### Computed minimum optical phonon frequency and maximum zone-centre phonon frequency without LO shift in crystals of three elements

For 13 crystals of three elements, the minimum optical phonon frequency and maximum zone-centre phonon frequency without LO shift were calculated with r2SCAN, using the unnamed code. The values are collected below. The mean atomic mass is not a calculated result. It follows directly from the formula.

| crystal | structure | min. optical phonon at Γ (cm⁻¹) | max. phonon at Γ, no LO shift (cm⁻¹) | mean atomic mass (u) |
|---|---|---|---|---|
| Ag2CO3 | P2_1/m | 16.8 | 1514.94 | 46 |
| GaPO4 | I-4 | 138.6 | 1063.37 | 27 |
| WTeO6 | R-3 | 182.0 | 974.06 | 51 |
| Si3GeO8 | Cmmm | 214.7 | 932.94 | 24 |
| Al3InO6 | R3 | 182.5 | 726.42 | 29 |
| ScTaC2 | R-3m | 175.0 | 725.20 | 62 |
| YScO3 | R-3c | -172.6 | 704.06 | 36 |
| ZrTaC2 | R-3m | 143.3 | 697.39 | 74 |
| In3BN4 | P-43m | 124.3 | 689.24 | 51 |
| In2CdO4 | spinel | 86.5 | 601.87 | 58 |
| Al6As5P | P3m1 | 48.0 | 444.30 | 47 |
| InMo3Te3 | P6_3/m | 25.9 | 279.31 | 112 |
| InAuSn | I4/mmm | -29.9 | 154.75 | 144 |

Sorting by maximum zone-centre phonon frequency without LO shift roughly sorts by mean atomic mass as well, but in the opposite direction. This does not hold for ScTaC2 against Al6As5P. With 725.20 cm⁻¹ its maximum zone-centre phonon frequency without LO shift is higher than the 444.30 cm⁻¹ of Al6As5P, but its mean atomic mass is higher: 62 u compared with 47 u. Averaged over the 7 crystals that contain oxygen, the maximum zone-centre phonon frequency without LO shift is 931.09 cm⁻¹. Over the rest it is 498.37 cm⁻¹. The maximum zone-centre phonon frequency without LO shift is highest for Ag2CO3 (1514.94 cm⁻¹) and lowest for InAuSn (154.75 cm⁻¹).

A few words on reading the phonon table: any frequency listed as negative is really imaginary, and an imaginary mode shows that the structure is not stable in this form.